### Crystals of space group Cmm2 that contain sulfur: Young's modulus, lattice parameter a and bulk modulus

Below are Young's modulus, lattice parameter a and bulk modulus of 14 crystals of space group Cmm2 that contain sulfur. The values come from PET-OMat-S calculations run in UPET 0.3.1.

```
crystal        Young's modulus (GPa)   a (Å)  bulk modulus (GPa)
Mg3Be3Cd2S8                    72.90  7.6175                  65
Mg3Zn2BeCd2S8                  65.20  7.8954                  61
Zn6Cd2Te2SeS5                  63.71  8.1739                  55
Mg3Zn3Cd2S8                    60.81  7.9956                  59
Zn3CdTeSe2S                    60.61  8.3220                  51
TaCu3Te2S2                     53.62  7.9772                  34
NbCu3Te2S2                     48.00  7.9624                  65
Mg3CdSe2S2                     45.45  8.3351                  49
MgCd3Se2S2                     44.92  8.4944                  49
MnCu3Se2S2                     38.94  7.6284                  31
TaCuAg2Te2S2                   37.05  8.4267                  25
TaAg3Te2S2                     28.58  8.4961                  21
Li3NbTe2S2                     19.86  8.3052                  23
Rb4MoSe2S2                     15.45  9.6917                  11
```

The largest lattice parameter a in the table belongs to Rb4MoSe2S2 (9.6917 Å), the smallest to Mg3Be3Cd2S8 (7.6175 Å). In most pairs of crystals, the one with the larger lattice parameter a has the lower bulk modulus.

An exception: Zn6Cd2Te2SeS5 has a larger lattice parameter a than MnCu3Se2S2 (8.1739 Å, 7.6284 Å), while its bulk modulus of 55 GPa is higher than the 31 GPa of MnCu3Se2S2. The same break in the trend shows for MgCd3Se2S2 and Li3NbTe2S2. The lattice parameter a of MgCd3Se2S2 is larger, 8.4944 Å against 8.3052 Å, while its bulk modulus (49 GPa) is higher than that of Li3NbTe2S2 (23 GPa). With lattice parameter a of 7.9772 Å and 7.9624 Å, TaCu3Te2S2 and NbCu3Te2S2 are near twins in that respect. In bulk modulus they differ: 34 GPa and 65 GPa.